The distance to the site's neighbours, maximum gap near the Fermi level and substitution energy of point defects in crystals that contain titanium

This table gives the distance to the site's neighbours, maximum gap near the Fermi level and substitution energy of 6 point defects in crystals that contain titanium. The figures were calculated, using LDA within VASP.

```
crystal	crystal structure	defect	mean distance to neighbours (Å)	max. gap near the Fermi level (eV)	substitution energy (eV)
TiSi3C4	P3m1	N-doped, cell of 32 atoms	1.94	1.006	-2.08
KLaTi2O6	P4/mmm	Ba-doped, cell of 40 atoms	2.80	2.000	-1.78
BaTiO3	cubic perovskite	Nb-doped, cell of 40 atoms	1.98	1.846	0.72
ZrHfTi2O8	Cmm2	Cl-doped, cell of 24 atoms	2.45	2.486	3.81
TiSiO4	Cmmm	Ga-doped, cell of 24 atoms	1.95	1.661	5.17
SrTiO3	cubic perovskite	Ga-doped, cell of 40 atoms	1.95	1.889	5.74
```

For the distance to the site's neighbours, the extremes are Ba-doped KLaTi2O6 (2.80 Å) and N-doped TiSi3C4 (1.94 Å), the former being the largest and the latter the smallest. As a general trend, a crystal with a larger distance to the site's neighbours tends to have a larger maximum gap near the Fermi level too. Compare Ba-doped KLaTi2O6 with Cl-doped ZrHfTi2O8. The distance to the site's neighbours is 2.80 Å for Ba-doped KLaTi2O6 and 2.45 Å for Cl-doped ZrHfTi2O8, so Ba-doped KLaTi2O6 has the larger distance to the site's neighbours, but its maximum gap near the Fermi level is smaller: 2.000 eV against 2.486 eV. The distance to the site's neighbours hardly separates N-doped TiSi3C4 (1.94 Å) from Ga-doped TiSiO4 (1.95 Å). The maximum gap near the Fermi level, by contrast, does: 1.006 eV against 1.661 eV.

Here the defects carry no charge, and the energies assume that atoms are exchanged with the pure elements.